**A survey of interlayer binding energy, mean nearest-neighbour distance and layer spacing in sheets that contain bismuth**

Below, 6 sheets that contain bismuth are compared by their interlayer binding energy, mean nearest-neighbour distance and layer spacing, each calculated with MACE-MPA-0+D3(BJ) as implemented in MACE.

```
crystal                             form  binding energy of the two layers (J/m²)  mean nearest-neighbour distance (Å)  layer spacing (Å)
BiSbTe2S         turned 180°, Te over Sb                                   0.3922                                 2.97              9.973
BiSbTeSe2           parallel, Se over Bi                                   0.3598                                 2.90              9.907
BiSbTe2Se           parallel, Te over Bi                                   0.4071                                 2.98             10.181
Bi2Te2Se         turned 180°, Te over Te                                   0.2648                                 3.05             11.029
Bi2Te3     parallel, Te over a deeper Te                                   0.4917                                 3.10             10.233
BiSbTe3             parallel, Te over Te                                   0.2680                                 3.05             11.277
```

Among these crystals, Bi2Te3 has the largest mean nearest-neighbour distance at 3.10 Å, while BiSbTeSe2 has the smallest at 2.90 Å. Looking down the table, the crystals with a larger layer spacing mostly show a larger mean nearest-neighbour distance as well. Not every crystal follows this pattern. Compare BiSbTe3 and Bi2Te3, whose layer spacing values are 11.277 Å and 10.233 Å, respectively. Although the layer spacing of BiSbTe3 is larger, its mean nearest-neighbour distance (3.05 Å) is smaller than that of Bi2Te3 (3.10 Å).